## Tabulated volume per atom, band gap and density for crystals of space group P-62m that contain oxygen

Calculated values of the volume per atom, band gap and density are given below for 9 crystals of space group P-62m that contain oxygen. They were obtained with PBE, using VASP. It should be borne in mind that the mean atomic mass is determined by the chemical formula alone and was not calculated. A band gap calculated with PBE is usually smaller than the measured one. The densities from PBE are usually slightly too low, because the volumes it gives are usually slightly larger than measured.

| crystal | mean atomic mass (u) | volume per atom (Å³) | band gap (eV) | density (g/cm³) |
|---|---|---|---|---|
| Ag4Te6CO | 102.09 | 24.88 | 0.00 | 6.8 |
| Na4Te6CO | 73.80 | 29.57 | 0.00 | 4.1 |
| Sr2H3NO6 | 24.02 | 11.65 | 2.84 | 3.4 |
| LiO | 11.47 | 8.36 | 1.84 | 2.3 |
| TiO | 31.93 | 10.48 | 0.00 | 5.1 |
| Li4Te6CO | 68.45 | 23.63 | 0.00 | 4.8 |
| Ba2H3NO6 | 32.31 | 13.86 | 2.83 | 3.9 |
| ZrO | 53.61 | 13.04 | 0.00 | 6.8 |
| Na2OsO4 | 42.89 | 12.40 | 0.19 | 5.7 |

- At one end of the range lies Na4Te6CO, with a volume per atom of 29.57 Å³, and at the other end lies LiO, with a volume per atom of 8.36 Å³.
- A tendency is seen for the mean atomic mass to increase with the volume per atom: crystals with a larger volume per atom mostly show a higher mean atomic mass.
- The tendency does not hold for Na4Te6CO and Ag4Te6CO. Here Na4Te6CO has the larger volume per atom (29.57 Å³, against 24.88 Å³ for Ag4Te6CO), but its mean atomic mass, 73.80 u, is lower than the 102.09 u found for Ag4Te6CO.
- The mean volume per atom is 26.03 Å³ among the 3 crystals that contain tellurium and 11.63 Å³ among the remaining ones.